Surface energy, mean nearest-neighbour distance, minimum direct gap and ionisation energy for a set of films that contain titanium

The table lists the surface energy, mean nearest-neighbour distance, minimum direct gap and ionisation energy of 9 films that contain titanium. All values were calculated with r2SCAN in VASP.

| crystal | crystal structure | film | surface energy (J/m²) | mean nearest-neighbour distance (Å) | minimum direct gap (eV) | ionisation energy (eV) |
|---|---|---|---|---|---|---|
| TiSiO4(010) | Cmmm | 15.7 Å | 1.3 | 1.8151 | 1.26 | 7.8 |
| TiO2(001) | C2/m | 6.3 Å | 0.6 | 1.8593 | 3.24 | 7.2 |
| LaTi2TaO8(100) | I-4m2 | 10.6 Å | 0.3 | 1.8701 | 3.22 | 7.0 |
| MgTiO3(001) | C2/m | 12.7 Å | 0.7 | 1.9032 | 3.40 | 6.8 |
| Ti2N2O(010) | Cc | 7.7 Å | 1.4 | 1.8784 | 2.03 | 6.5 |
| HfTiS4(010) | Pc | 12.4 Å | 0.9 | 2.3892 | 1.20 | 6.4 |
| ZrTiO4(001) | P2_1 | 15.4 Å | 2.5 | 1.9769 | 3.02 | 4.4 |
| TiCoSb(110) | half-Heusler | 6.2 Å | 1.9 | 2.4436 | 0.15 | 4.3 |
| TiRhAs(110) | half-Heusler | 8.2 Å | 1.8 | 2.4595 | 0.21 | 4.2 |

The mean nearest-neighbour distance is largest for TiRhAs(110), with 2.4595 Å. It is smallest for TiSiO4(010), with 1.8151 Å. Crystals with a larger mean nearest-neighbour distance mostly have a lower ionisation energy. There are exceptions. MgTiO3(001) and Ti2N2O(010) go against this tendency. The mean nearest-neighbour distance of MgTiO3(001) is larger, 1.9032 Å against 1.8784 Å. Yet its ionisation energy is higher, 6.8 eV against 6.5 eV.